### Computed work function, surface energy and mean nearest-neighbour distance of films with (001) faces

The work function, surface energy and mean nearest-neighbour distance of 11 films with (001) faces were calculated with r2SCAN in the unnamed plane-wave code and are gathered in the table that follows.

| crystal | crystal structure | film | work function (eV) | surface energy (J/m²) | mean nearest-neighbour distance (Å) |
|---|---|---|---|---|---|
| Y5AuTe4(001) | I4/m | 9.1 Å | 3.18 | 0.6 | 2.9287 |
| PtSn4(001) | Ccce | 12.8 Å | 4.36 | 0.6 | 2.7011 |
| MgCu4P2(001) | P4_2/mnm | 9.3 Å | 4.87 | 1.0 | 2.3111 |
| YP5(001) | P2_1/m | 5.2 Å | 4.75 | 1.0 | 2.2443 |
| Ni3Sn2(001) | Pnma | 8.2 Å | 4.74 | 1.3 | 2.5008 |
| ScC(001) | rock salt | 4.6 Å | 4.64 | 1.5 | 2.3053 |
| NbC(001) | rock salt | 13.5 Å | 3.58 | 1.5 | 2.1813 |
| PtSi(001) | Pnma | 6.0 Å | 4.82 | 1.6 | 2.4044 |
| TiC(001) | rock salt | 12.9 Å | 4.55 | 1.8 | 2.1233 |
| Zr2Cu(001) | I4/mmm | 5.5 Å | 3.72 | 2.2 | 2.7582 |
| NbB(001) | Cmcm | 7.9 Å | 3.40 | 3.3 | 2.0630 |

Plotted against each other, the surface energy and the work function of these crystals scatter without a clear trend. The largest work function in the set belongs to MgCu4P2(001) (4.87 eV), and the smallest belongs to Y5AuTe4(001) (3.18 eV).